For 8 crystals that contain carbon, the density, transverse speed of sound and elastic constant C12 were calculated with PBEsol using VASP, and the results are collected in the following table.

```
crystal,structure,density (g/cm³),transverse speed of sound (km/s),C12 (GPa)
Na2Mg2CS,P4mm,2.136,3.3,5.71
ScC,rock salt,3.792,4.6,80.06
Si4GeC5,I-4,3.823,6.9,92.81
GeSiC2,P-4m2,4.668,6.0,26.17
TaSi3C4,P3m1,5.750,4.5,113.11
ZnCo3C,Pm-3m,8.430,3.9,126.16
HfTaAlC,P-6m2,10.992,3.3,96.27
Hf3NbC4,Pm-3m,11.833,4.2,117.62
```

The density and the elastic constant C12 tend to rise together: most crystals with a higher density also have a higher elastic constant C12. Not every pair follows this rule. With 4.668 g/cm³ against 3.792 g/cm³, GeSiC2 has a higher density than ScC, but its elastic constant C12 is lower: 26.17 GPa compared with 80.06 GPa. The density ranges from 2.136 g/cm³ for Na2Mg2CS to 11.833 g/cm³ for Hf3NbC4.